### Results for crystals of three elements: entropy at 298 K, Young's modulus and transverse speed of sound

The table below lists entropy at 298 K, Young's modulus and transverse speed of sound for 10 crystals of three elements, all calculated with PET-OMAD-S in UPET.

| crystal | structure | entropy at 298 K (J/(K·mol of atoms)) | Young's modulus (GPa) | transverse speed of sound (km/s) |
|---|---|---|---|---|
| Cd2TeS | Cm | 42.6 | 39.4 | 1.62 |
| AlIn3Sb4 | P-43m | 41.4 | 55.7 | 2.01 |
| ScGaCu2 | Heusler | 36.2 | 95.4 | 2.23 |
| LiInGe | half-Heusler | 33.9 | 75.9 | 2.45 |
| LiCu2Si | Heusler | 27.8 | 129.8 | 2.91 |
| Al2AsP | P3m1 | 25.2 | 96.9 | 3.51 |
| BiVO4 | I4_1/a | 23.1 | 128.6 | 2.60 |
| Li2AlRh | F-43m | 23.0 | 100.5 | 2.91 |
| Cu2SiO3 | Cmc2_1 | 22.5 | 51.7 | 2.00 |
| PtSnO4 | P2/m | 18.3 | 227.4 | 3.08 |

Sorting by transverse speed of sound mostly sorts by Young's modulus as well: crystals with a higher transverse speed of sound generally show a higher Young's modulus. The trend breaks for Al2AsP and LiCu2Si. With 3.51 km/s against 2.91 km/s, the transverse speed of sound of Al2AsP is higher, while its Young's modulus of 96.9 GPa is lower than the 129.8 GPa of LiCu2Si. Al2AsP comes out on top for transverse speed of sound with 3.51 km/s, while Cd2TeS sits at the bottom with 1.62 km/s.